### Crystals of space group Pm: calculated effective electron mass, effective hole mass, mean nearest-neighbour distance and band gap

The table lists the effective electron mass, effective hole mass, mean nearest-neighbour distance and band gap of 7 crystals of space group Pm, calculated with r2SCAN in VASP 6.6.1.

```
crystal        electron mass (mₑ)  hole mass (mₑ)  mean nearest-neighbour distance (Å)  band gap (eV)
LaYH2O4                     0.587           2.199                                1.642          4.428
Mg3Zn2Cd3Te8                0.135           0.350                                2.733          1.643
WPbO5                       0.536           1.933                                1.920          1.242
Mg2Zn3Cd3O8                 0.195           0.597                                2.010          0.983
Al7InSb3As2P3               0.299           0.251                                2.452          0.806
AlIn3As4                    0.048           0.119                                2.549          0.611
ScAlGa4In2As8               0.068           0.192                                2.487          0.527
```

The effective hole mass and the band gap tend to rise together, with a larger effective hole mass usually accompanied by a larger band gap. The tendency does not hold for WPbO5 compared with Mg3Zn2Cd3Te8. With effective hole mass values of 1.933 mₑ and 0.350 mₑ, their band gaps are 1.242 eV and 1.643 eV, so the band gap of WPbO5 is smaller. Averaged over the 3 crystals that contain indium, the band gap is 0.648 eV. For the remaining crystals the average is 2.074 eV.